Computed band gaps for crystals of three elements

The table lists the band gaps of 8 crystals of three elements, calculated with MS-PBEl in VASP. Before these calculations, we relax all crystal structures with HSE06. The mean atomic mass in the table follows from the formula and is not a calculated result.

| crystal | structure | band gap (eV) | mean atomic mass (u) |
|---|---|---|---|
| CdCN2 | R-3m | 2.68 | 38 |
| ZnGeP2 | I-42d | 1.56 | 50 |
| BaNiO2 | Cmcm | 1.06 | 57 |
| CuBSe2 | I-42d | 1.65 | 58 |
| HgCN2 | R-3m | 0.76 | 60 |
| MgZnTe2 | I-42d | 2.20 | 86 |
| GaAgTe2 | I-42d | 0.43 | 108 |
| InCuTe2 | I-42d | 0.21 | 108 |

In general, the band gap falls as the mean atomic mass rises, although not in every case. The tendency does not hold between MgZnTe2 and BaNiO2: the mean atomic mass is 86 u for MgZnTe2 and 57 u for BaNiO2, but the band gap is 2.20 eV for MgZnTe2 and 1.06 eV for BaNiO2, so MgZnTe2 has the larger band gap.